This entry records density, volume per atom, formation energy and band gap of 6 crystals that contain phosphorus. The values were calculated with N12, using VASP.

```
crystal     structure  density (g/cm³)  volume per atom (Å³)  formation energy (eV/atom)  band gap (eV)
Zn2Pb2As3P         C2             6.48                 25.67                      0.0461          0.000
In6Sb3PN2          Cm             5.91                 26.06                      0.3108          0.000
Zn2Sn2As3P         C2             5.34                 24.25                     −0.1645          0.234
ZnSnSbP            Cc             5.33                 26.24                     −0.0830          0.292
Ga2In2AsP3       Pmm2             4.85                 22.97                     −0.2681          0.843
Al3As2P          Imm2             3.39                 21.38                     −0.3871          1.481
```

At the top of the range in volume per atom stood ZnSnSbP with 26.24 Å³, and at the bottom Al3As2P with 21.38 Å³. Where the volume per atom was larger, the formation energy was mostly higher too. The comparison of ZnSnSbP with Zn2Pb2As3P ran the other way. With 26.24 Å³ against 25.67 Å³, ZnSnSbP had the larger volume per atom, yet its formation energy of −0.0830 eV/atom was lower than the 0.0461 eV/atom of Zn2Pb2As3P. The 3 crystals that contain zinc had a mean volume per atom of 25.39 Å³, the others one of 23.47 Å³. A similar volume per atom (26.06 Å³ for In6Sb3PN2, 26.24 Å³ for ZnSnSbP) did not mean a similar formation energy, which came out as 0.3108 eV/atom and −0.0830 eV/atom.